Phosphorus-doped crystals: substitution energy and change in volume per atom

For this part of the report, 12 phosphorus-doped crystals were calculated with PBEsol in the unnamed plane-wave code, and their substitution energy and change in volume per atom are given in the table.

```
crystal      crystal structure                                                             defect  substitution energy (eV)  change in volume (%)
BeO                   wurtzite                                          P-doped, cell of 72 atoms                      10.9                   3.0
Ti6CN5                    C2/m                                          P-doped, cell of 24 atoms                       4.0                   4.9
Y3BiO3                    C2/m                                          P-doped, cell of 28 atoms                       4.0                   3.8
HfTaNb4N6                 Amm2                                          P-doped, cell of 24 atoms                       3.5                   4.3
ZnCoPt2O4                 P2/m                                          P-doped, cell of 32 atoms                       3.4                   2.9
CaZrS3                    Pnma                                          P-doped, cell of 40 atoms                       2.4                  -0.5
Mg2Hg2TeSe3                R3m                                          P-doped, cell of 32 atoms                       1.6                  -1.0
CdCu2SnSe4               I-42m                                          P-doped, cell of 32 atoms                       0.8                  -0.9
K2PtC2                   P-3m1                                          P-doped, cell of 30 atoms                       0.7                   3.9
GaIn3GeTe5                Imm2                                          P-doped, cell of 30 atoms                       0.5                  -2.2
Si2Ge2SnC                 P3m1  P-doped, −2% biaxial strain in the (0001) plane, cell of 24 atoms                       0.0                  -0.4
InN                   wurtzite                                          P-doped, cell of 48 atoms                      -0.4                  -1.6
```

Crystals with a higher substitution energy tended to have a larger change in volume per atom as well. An exception to this was P-doped BeO: its substitution energy (10.9 eV) was higher than that of P-doped HfTaNb4N6 (3.5 eV), but its change in volume per atom (3.0 %) was smaller than that of P-doped HfTaNb4N6 (4.3 %). Each defect was neutral, and its energy was calculated for atoms exchanged with the pure elements.